**Table of maximum gap near the Fermi level and maximum atomic spin moment for point defects in crystals that contain oxygen**

We calculated the maximum gap near the Fermi level and maximum atomic spin moment of 12 point defects in crystals that contain oxygen with PBEsol0, using VASP 6.6.1. The results are listed below. The crystal structures were relaxed with PBE before these calculations.

| crystal | crystal structure | defect | max. gap near the Fermi level (eV) | max. spin moment of an atom (μB) |
|---|---|---|---|---|
| Al3InO6 | R3 | Zn-doped, cell of 40 atoms | 4.4 | 0.103 |
| InHO2 | Pmn2_1 | Zn-doped, cell of 32 atoms | 2.8 | 0.214 |
| HfSi2SnO8 | I-4m2 | 25% B | 2.7 | 0.223 |
| Na2PtO3 | Fddd | Al-doped, cell of 24 atoms | 2.4 | 0.266 |
| ZrTiPb2O6 | Pmm2 | 8.33% P | 1.1 | 0.309 |
| TiSiO4 | C2 | P-doped, cell of 36 atoms | 3.4 | 0.380 |
| W3MoO12 | P4 | W vacancy (site 3 of 3), cell of 31 atoms | 1.1 | 0.413 |
| MgZnO2 | P3m1 | N-doped, cell of 32 atoms | 2.0 | 0.566 |
| AlGaO3 | Cm | Ga vacancy (6-fold site), cell of 29 atoms | 3.3 | 0.678 |
| Zr3GeO8 | I-42m | Ta-doped, cell of 24 atoms | 4.1 | 0.683 |
| MgZn3O4 | Pm-3m | Cu-doped, cell of 32 atoms | 3.2 | 0.717 |
| LiScBi2O7 | C2 | 14.3% N | 2.5 | 0.826 |

Sorting the rows by maximum atomic spin moment leaves the maximum gap near the Fermi level without any recognisable pattern. LiScBi2O7 with 14.3% N has the largest maximum atomic spin moment in the table, 0.826 μB, and Zn-doped Al3InO6 has the smallest maximum atomic spin moment, 0.103 μB.